Calculated mean nearest-neighbour distance and density of crystals that contain cobalt

For 12 crystals that contain cobalt, the mean nearest-neighbour distance and density were calculated with MACE-MPA-0 using MACE 0.3.16, and the values are given below.

| crystal | mean nearest-neighbour distance (Å) | density (g/cm³) |
|---|---|---|
| FeCoPt2 (R3m) | 2.550 | 15.08 |
| Mg2Co3Pt3C2 (P-4m2) | 2.120 | 11.05 |
| Lu2CoRuC2 (Pmmm) | 2.033 | 9.99 |
| Fe2CoPd (Pmmm) | 2.508 | 8.95 |
| VCo2Sn (Heusler) | 2.594 | 8.88 |
| Co8SiGe3 (Pmm2) | 2.348 | 8.67 |
| FeCoNi2 (R3m) | 2.423 | 8.45 |
| Co4Si3Ge (R3) | 2.329 | 7.32 |
| La2ZrCoO6 (Fm-3m) | 2.171 | 6.55 |
| Al2CoNi4Si3 (Amm2) | 2.404 | 6.34 |
| NdAl4Co (Pmma) | 2.545 | 4.86 |
| CoH2SeO5 (C2/c) | 1.494 | 3.64 |

No clear relation between the mean nearest-neighbour distance and the density is seen in this table. For VCo2Sn a mean nearest-neighbour distance of 2.594 Å was obtained, the largest in the set, and for CoH2SeO5 one of 1.494 Å, the smallest. A clear difference in density is found between FeCoPt2 (15.08 g/cm³) and Fe2CoPd (8.95 g/cm³), despite a nearly identical mean nearest-neighbour distance of 2.550 Å and 2.508 Å.